For 12 crystals of space group Cmmm that contain silicon, the density and formation energy were calculated with PBE, using VASP 6.6.1, and are collected in the table below. Of the listed quantities, the mean atomic mass is the one that does not depend on the calculations, since the formula determines it.

```
crystal,mean atomic mass (u),density (g/cm³),formation energy (eV/atom)
TiNbSi2,49,5.3,-0.43
CrWSi4,58,7.5,-0.32
VWSi2Ge2,73,8.5,-0.19
BaTaInSi2,98,6.9,-0.03
LaNiHgSi,107,8.5,-0.51
Ni3RuSi8,42,5.0,-0.36
HfTaSi2,104,10.3,-0.33
NbWSi2Ge2,80,8.8,-0.23
NbSi3C4,28,5.0,0.40
SiGeS2O2,33,4.0,-0.77
CoMoSi4,45,5.7,-0.18
TaNbSi2,83,8.6,-0.28
```

- On the whole, the mean atomic mass and the density rise together: where the mean atomic mass is higher, the density is mostly higher too.
- Not every pair follows the tendency. BaTaInSi2 has the higher mean atomic mass (98 u, compared with 73 u for VWSi2Ge2), yet its density is lower (6.9 g/cm³, compared with 8.5 g/cm³).
- With a volume per atom of 23.53 Å³, the atoms of BaTaInSi2 are spread more widely than those of VWSi2Ge2 at 14.21 Å³. This is why BaTaInSi2 is the less dense of the two even though its atoms are heavier.
- The 3 crystals that contain tantalum have a mean density of 8.6 g/cm³. For the others, the mean is 6.5 g/cm³.